Here 6 crystals of space group P-4m2 that contain tin appear with their density and lattice parameter a, each computed with optB88-vdW using SIESTA 5.4.2.

\begin{tabular}{lrr}
\hline
crystal & density (g/cm³) & a (Å) \\
\hline
HfSnO4 & 8.518 & 3.6126 \\
Mn3SnN & 7.957 & 3.9833 \\
Mn3SnC & 7.903 & 3.9844 \\
Mn3SnO & 6.861 & 4.0428 \\
Si3Sn & 3.442 & 4.0950 \\
SiGe2Sn & 4.611 & 4.1944 \\
\hline
\end{tabular}

SiGe2Sn has the largest lattice parameter a in the table, 4.1944 Å, and HfSnO4 the smallest, 3.6126 Å. Crystals with a larger lattice parameter a mostly have a lower density. SiGe2Sn breaks the pattern relative to Si3Sn. Its lattice parameter a is larger (4.1944 Å against 4.0950 Å), and still its density is higher (4.611 g/cm³ against 3.442 g/cm³).